Crystals that contain mercury: calculated minimum optical phonon frequency and volume per atom

We compute the minimum optical phonon frequency and volume per atom of 13 crystals that contain mercury with PET-OMat-S, using UPET 0.3.1, and collect the results in the table below.

<table>
<tr><th>crystal</th><th>structure</th><th>min. optical phonon at Γ (cm⁻¹)</th><th>volume per atom (Å³)</th></tr>
<tr><td>CdHgSnSe3</td><td>P3m1</td><td>10.73</td><td>33.040</td></tr>
<tr><td>MgHgTeSe</td><td>Pmm2</td><td>28.13</td><td>32.093</td></tr>
<tr><td>CdHgSeS</td><td>R3m</td><td>27.36</td><td>28.428</td></tr>
<tr><td>InHgPSe</td><td>R3m</td><td>32.03</td><td>28.361</td></tr>
<tr><td>Zn2Hg2TeSeS2</td><td>Pm</td><td>23.65</td><td>26.689</td></tr>
<tr><td>CdHgS2</td><td>P3m1</td><td>32.85</td><td>26.592</td></tr>
<tr><td>ZnHg2TeSe2</td><td>P-3m1</td><td>-64.42</td><td>24.270</td></tr>
<tr><td>Zn2Cd3HgS6</td><td>Cm</td><td>28.19</td><td>24.198</td></tr>
<tr><td>Hg4CBr4</td><td>I4/mmm</td><td>-205.19</td><td>23.323</td></tr>
<tr><td>MgHg2Se2S</td><td>P3m1</td><td>-71.65</td><td>22.475</td></tr>
<tr><td>HfHg2</td><td>cubic Laves</td><td>-59.90</td><td>21.811</td></tr>
<tr><td>Ni2HgSe3</td><td>P-3m1</td><td>49.89</td><td>19.810</td></tr>
<tr><td>Mn2HgGe</td><td>Pmmm</td><td>68.14</td><td>15.777</td></tr>
</table>

Across the table, the minimum optical phonon frequency gives no clear indication of the volume per atom. The largest volume per atom belongs to CdHgSnSe3 (33.040 Å³) and the smallest volume per atom to Mn2HgGe (15.777 Å³). With almost equal minimum optical phonon frequency, 28.13 cm⁻¹ for MgHgTeSe and 28.19 cm⁻¹ for Zn2Cd3HgS6, the two crystals still differ clearly in volume per atom: 32.093 Å³ against 24.198 Å³.

A minus sign in front of a frequency marks it as imaginary. Such a mode means that the crystal is unstable in the structure listed.